Table of maximum zone-centre phonon frequency without LO shift and mean nearest-neighbour distance for crystals that contain zirconium

Using UPET with PET-OMat-S, we calculated the maximum zone-centre phonon frequency without LO shift and mean nearest-neighbour distance of 8 crystals that contain zirconium. The table summarises these values.

```
crystal,"max. phonon at Γ, no LO shift (cm⁻¹)",mean nearest-neighbour distance (Å)
ZrHf2NbSi4 (Pmm2),361,2.6778
ZrTi4V2N7 (R3m),587,2.1213
ZrWO5 (Pmm2),873,1.9134
Zr2WC (P6_3/mmc),580,2.4666
ZrPd6Si3Ge3 (P-6m2),385,2.5281
ZrPd (CsCl type),134,2.9011
Zr3MoN4 (Cmmm),530,2.2566
ZrNb3Si4 (Pmm2),387,2.6213
```

The mean nearest-neighbour distance ranges from 1.9134 Å for ZrWO5 up to 2.9011 Å for ZrPd. There is a general tendency for the mean nearest-neighbour distance to be smaller in crystals whose maximum zone-centre phonon frequency without LO shift is higher. Compare Zr2WC with Zr3MoN4. Although the maximum zone-centre phonon frequency without LO shift of Zr2WC (580 cm⁻¹) is higher than that of Zr3MoN4 (530 cm⁻¹), the mean nearest-neighbour distance of Zr2WC (2.4666 Å) is larger than that of Zr3MoN4 (2.2566 Å).